Computed distance to the site's neighbours, maximum gap near the Fermi level and change in volume per atom of selected point defects in crystals that contain cadmium

12 point defects in crystals that contain cadmium are listed below with their distance to the site's neighbours, maximum gap near the Fermi level and change in volume per atom. All values were calculated with PBEsol in Quantum ESPRESSO 7.5.

| crystal | crystal structure | defect | mean distance to neighbours (Å) | max. gap near the Fermi level (eV) | change in volume (%) |
|---|---|---|---|---|---|
| Zn2Cd4Se3S3 | P3m1 | I-doped, cell of 36 atoms | 2.974 | 0.5 | 3.267 |
| Al2CdS4 | spinel | 12.5% As | 2.511 | 1.0 | 2.448 |
| MgZnCd2O4 | Pm | In-doped, cell of 32 atoms | 2.074 | 0.2 | 2.110 |
| ZnCdSiO4 | I2_12_12_1 | N-doped, cell of 28 atoms | 1.742 | 0.9 | 0.821 |
| MgCd3O4 | P-43m | 8.33% Y | 2.141 | 0.4 | 0.781 |
| CdS | wurtzite | 25% Sb | 2.799 | 0.3 | 0.451 |
| MgCdF4 | Cmmm | 6.25% O, +1.5% biaxial strain in the (010) plane | 2.247 | 2.4 | 0.171 |
| BeCd3SeS3 | R3m | As-doped, cell of 32 atoms | 2.243 | 1.0 | -0.002 |
| CaCd2P2 | P-3m1 | Al-doped, cell of 30 atoms | 2.742 | 0.6 | -0.264 |
| CsCdF3 | cubic perovskite | 14.3% Al | 1.853 | 3.1 | -1.408 |
| ZnCdSe2 | P-4m2 | B-doped, cell of 32 atoms | 2.117 | 0.6 | -1.466 |
| Cd5Se2S3 | I-4m2 | 20% Ag | 2.498 | 0.4 | -2.300 |

No clear relation between the distance to the site's neighbours and the maximum gap near the Fermi level is seen in this table.